For 15 point defects in crystals that contain carbon, the table gives the substitution energy, distance to the site's neighbours and change in volume per atom as calculated with MACE-MPA-0 in MACE 0.3.16.

| crystal | crystal structure | defect | substitution energy (eV) | mean distance to neighbours (Å) | change in volume (%) |
|---|---|---|---|---|---|
| TaSiC2 | R3m | Al-doped, cell of 28 atoms | -0.333 | 2.0984 | 1.17 |
| In2CO | P3m1 | N-doped, cell of 36 atoms | 2.919 | 2.1917 | -0.41 |
| TiTaC2 | P4/mmm | Nb-doped, cell of 32 atoms | 0.767 | 2.2364 | 0.68 |
| HfTaC2 | R-3m | Ti-doped, cell of 28 atoms | 0.386 | 2.2504 | -1.07 |
| CdSiTeC | R3m | In-doped, cell of 28 atoms | -0.829 | 2.2516 | 0.02 |
| HfMoCN | P3m1 | Ti-doped, cell of 36 atoms | -0.064 | 2.2636 | -1.12 |
| Zr4MoC5 | R-3m | Ta-doped, cell of 30 atoms | 0.376 | 2.2665 | -0.98 |
| Ti2AlC | P6_3/mmc | S-doped, cell of 32 atoms | 0.665 | 2.2722 | 2.50 |
| TaNbC2 | R-3m | Sc-doped, cell of 28 atoms | -1.084 | 2.2788 | 0.35 |
| Zr5C3N2 | R-3m | Mo-doped, cell of 30 atoms | 2.271 | 2.2969 | -1.27 |
| Hf2Si3C5 | P3m1 | Y-doped, cell of 40 atoms | 1.226 | 2.3094 | 0.99 |
| Ti2CN | R-3m | P-doped, cell of 28 atoms | 1.002 | 2.3160 | 3.08 |
| Y2MgC2 | P-6m2 | Ag-doped, cell of 35 atoms | 0.513 | 2.3516 | -0.12 |
| Ga2Mo2C | P6_3/mmc | Si-doped, cell of 40 atoms | -0.105 | 2.8207 | -0.42 |
| Nb2InC | P6_3/mmc | Sn-doped, cell of 32 atoms | 0.078 | 3.1361 | -0.17 |

P-doped Ti2CN has the largest change in volume per atom in the table, 3.08 %, and Mo-doped Zr5C3N2 has the smallest change in volume per atom, -1.27 %. The change in volume per atom does not follow the substitution energy in any clear way across these crystals. On average, the change in volume per atom is 2.09 % for the 3 crystals that contain titanium and -0.25 % for the others. All defects here carry no charge. We compute their energies for atoms exchanged with the pure elements.